Calculated values of maximum atomic spin moment and gap between filled and empty levels follow for 8 point defects in crystals that contain indium. Method: HSE06. Program: VASP 6.6.1. All geometries come from a prior relaxation with r2SCAN.

```
crystal	crystal structure	defect	max. spin moment of an atom (μB)	gap between filled and empty levels (eV)
Al3InN4	P-43m	Fe-doped, cell of 32 atoms	4.00	3.495
TaInO4	P2/c	Ir-doped, cell of 24 atoms	1.16	1.423
In2Si2O7	C2/m	25% Nb	0.74	0.250
ScZnInO4	R3m	In vacancy, cell of 27 atoms	0.56	0.343
Al2GaIn3N6	Cm	N interstitial, cell of 25 atoms	0.40	1.613
AlGaIn2N4	I-4	25% Cd	0.27	0.059
Al5In2As4P3	R3m	Si-doped, cell of 42 atoms	0.14	0.114
InGaZnO4	R3m	Mg-doped, cell of 28 atoms	0.10	0.000
```

The gap between filled and empty levels ranges from 0.000 eV for Mg-doped InGaZnO4 to 3.495 eV for Fe-doped Al3InN4. Crystals with a larger gap between filled and empty levels mostly have a larger maximum atomic spin moment as well. The trend fails for the N interstitial in Al2GaIn3N6 and In2Si2O7 with 25% Nb. Of the two, the N interstitial in Al2GaIn3N6 has the larger gap between filled and empty levels, at 1.613 eV against 0.250 eV. Yet its maximum atomic spin moment of 0.40 μB is smaller than the 0.74 μB of In2Si2O7 with 25% Nb. The 3 crystals that contain nitrogen have a mean gap between filled and empty levels of 1.722 eV. The others average 0.426 eV.